The table lists effective hole mass, mean nearest-neighbour distance and band gap for 12 crystals that contain indium. All values were calculated with rev-vdW-DF2 in VASP 6.6.1.

```json
[
  {"crystal": "In6TeSe2S3 (Cm)", "hole mass (mₑ)": 0.121, "mean nearest-neighbour distance (Å)": 2.6091, "band gap (eV)": 0.316},
  {"crystal": "Ga2InSe3 (Cm)", "hole mass (mₑ)": 0.123, "mean nearest-neighbour distance (Å)": 2.5253, "band gap (eV)": 0.354},
  {"crystal": "In2TeSe (C2/m)", "hole mass (mₑ)": 0.217, "mean nearest-neighbour distance (Å)": 2.7852, "band gap (eV)": 0.412},
  {"crystal": "InBi3Se6 (R-3m)", "hole mass (mₑ)": 0.266, "mean nearest-neighbour distance (Å)": 2.8706, "band gap (eV)": 0.335},
  {"crystal": "In4Se3S (P1)", "hole mass (mₑ)": 0.267, "mean nearest-neighbour distance (Å)": 2.6453, "band gap (eV)": 0.664},
  {"crystal": "In2Sb2SeS (Pm)", "hole mass (mₑ)": 0.563, "mean nearest-neighbour distance (Å)": 2.6737, "band gap (eV)": 0.805},
  {"crystal": "YGa4InN6 (P3m1)", "hole mass (mₑ)": 0.579, "mean nearest-neighbour distance (Å)": 1.9934, "band gap (eV)": 0.707},
  {"crystal": "InCl (I4/mmm)", "hole mass (mₑ)": 0.613, "mean nearest-neighbour distance (Å)": 2.8904, "band gap (eV)": 1.548},
  {"crystal": "InSbS (Pm)", "hole mass (mₑ)": 0.702, "mean nearest-neighbour distance (Å)": 2.6472, "band gap (eV)": 0.690},
  {"crystal": "InBi3S6 (R3m)", "hole mass (mₑ)": 0.706, "mean nearest-neighbour distance (Å)": 2.7380, "band gap (eV)": 0.745},
  {"crystal": "InB2N3 (P6_3/mcm)", "hole mass (mₑ)": 1.071, "mean nearest-neighbour distance (Å)": 1.5663, "band gap (eV)": 2.320},
  {"crystal": "MgIn2S4 (P6_3mc)", "hole mass (mₑ)": 1.547, "mean nearest-neighbour distance (Å)": 2.4963, "band gap (eV)": 0.495}
]
```

- Crystals with a larger band gap mostly have a larger effective hole mass as well.
- In2Sb2SeS and MgIn2S4 are one exception. The band gap of In2Sb2SeS is larger (0.805 eV against 0.495 eV). But its effective hole mass is smaller (0.563 mₑ against 1.547 mₑ).
- The largest effective hole mass in the table belongs to MgIn2S4. The smallest belongs to In6TeSe2S3.